Crystals that contain niobium: formation energy, volume per atom and maximum zone-centre phonon frequency without LO shift

We ran PBEsol calculations in the unnamed code for 11 crystals that contain niobium and report their formation energy, volume per atom and maximum zone-centre phonon frequency without LO shift in the following table.

| crystal | structure | formation energy (eV/atom) | volume per atom (Å³) | max. phonon at Γ, no LO shift (cm⁻¹) |
|---|---|---|---|---|
| TaNbO5 | Pm | −2.783 | 13.75 | 829 |
| NbSn2BiO6 | Amm2 | −1.670 | 16.37 | 780 |
| TiNb2N3 | P-6m2 | −1.423 | 10.28 | 633 |
| Zr2NbCN2 | I4mm | −1.384 | 11.63 | 603 |
| TaNbP2 | Pc | −1.073 | 15.50 | 414 |
| Ti3NbSi4 | Pmmm | −0.571 | 14.48 | 398 |
| TiNbAl6 | P4/mmm | −0.418 | 15.62 | 357 |
| TiNbGe2 | Amm2 | −0.411 | 16.19 | 315 |
| TaNbSi2 | Heusler | −0.210 | 15.27 | 271 |
| NbRuN2 | P-6m2 | −0.193 | 10.29 | 557 |
| NbZn2 | cubic Laves | −0.192 | 14.44 | 337 |

In most cases, the crystal with the higher maximum zone-centre phonon frequency without LO shift has the lower formation energy. An example that does not fit is NbRuN2, whose maximum zone-centre phonon frequency without LO shift (557 cm⁻¹) is higher than that of TiNbAl6 (357 cm⁻¹), although its formation energy (−0.193 eV/atom) is higher than that of TiNbAl6 (−0.418 eV/atom).